### Band gaps across crystals that contain indium

For 10 crystals that contain indium, we calculated the band gaps with SCAN0, using VASP, and collect the results here. All crystal structures used here come from an earlier relaxation with r2SCAN. Mean atomic mass is set by the formula alone and is not a calculated quantity.

```
crystal	structure	mean atomic mass (u)	band gap (eV)
GaInAu2S4	I-4	88.3	1.4
AlGaIn2Sb4	P-4m2	101.7	1.4
AlGaIn2As4	P-4m2	78.3	1.9
GaInAg2S4	I-4	66.1	2.7
Ba3In2O6	I4/mmm	67.1	3.1
NaInO2	I-42d	42.5	3.8
NaInS2	I-42d	50.5	4.0
K2GaInS4	I-4	48.9	4.2
Na2GaInS4	I-4	44.8	4.3
Li2GaInS4	I-4	40.8	4.6
```

Down the group, the band gap falls at every step: Li2GaInS4 4.6 eV, Na2GaInS4 4.3 eV, K2GaInS4 4.2 eV. As the band gap rises, the mean atomic mass mostly drops, though not in every case. Despite a band gap of 4.2 eV, larger than the 3.8 eV of NaInO2, K2GaInS4 has a mean atomic mass of 48.9 u, which is higher than the 42.5 u of NaInO2. Averaged over the 3 entries that contain sodium, the band gap is 4.0 eV. For the rest it is 2.8 eV.